Listed below are 13 point defects in crystals that contain tin with their defect formation energy and maximum shift of a host atom, as computed with PET-OMAD-S in UPET.

```
crystal      crystal structure                                             defect  defect formation energy (eV)  max. shift of a host atom (Å)
SnPb2SeS2                 P3m1                  Pb interstitial, cell of 25 atoms                          2.81                          1.240
Ga4SnSe7                    Pc         Ga vacancy (site 3 of 4), cell of 23 atoms                          2.71                          1.451
Nb6InSn                   Pm-3                In-on-Sn antisite, cell of 32 atoms                          0.83                          0.009
Si5GeSn6                    Cm                  Li interstitial, cell of 25 atoms                         -0.32                          0.110
IrSn                 NiAs type                Sn-on-Ir antisite, cell of 36 atoms                          1.75                          0.204
Ge3Sn                    P-4m2                  Ge interstitial, cell of 33 atoms                          2.10                          0.120
SiGe2Sn                     Pm                  Li interstitial, cell of 25 atoms                         -0.27                          0.088
SnPb4Te3Se2                R3m                  He interstitial, cell of 31 atoms                          0.79                          0.084
Si4Ge5Sn                 I-4m2                  Si interstitial, cell of 31 atoms                          3.03                          0.154
Ge7Sn                    I-42m  Sn-on-Ge antisite (site 2 of 3), cell of 32 atoms                          0.22                          0.131
SiSn3                    P-4m2                  Li interstitial, cell of 33 atoms                         -0.46                          0.084
SnPbTeS                    R3m                Te-on-Sn antisite, cell of 28 atoms                          1.55                          0.420
BeSnAsP                     Cc                        P vacancy, cell of 31 atoms                          1.97                          0.437
```

A larger maximum shift of a host atom tends to accompany a higher defect formation energy, though not in every case. Contrary to this tendency, the defect formation energy of the Li interstitial in Si5GeSn6 (-0.32 eV) is lower than that of the In-on-Sn antisite in Nb6InSn (0.83 eV), even though the maximum shift of a host atom of the Li interstitial in Si5GeSn6 (0.110 Å) is larger than that of the In-on-Sn antisite in Nb6InSn (0.009 Å).

The mean maximum shift of a host atom is 0.925 Å for the 3 crystals that contain selenium and 0.176 Å for the rest. The largest and smallest values of the maximum shift of a host atom are those of the Ga vacancy in Ga4SnSe7 (1.451 Å) and the In-on-Sn antisite in Nb6InSn (0.009 Å).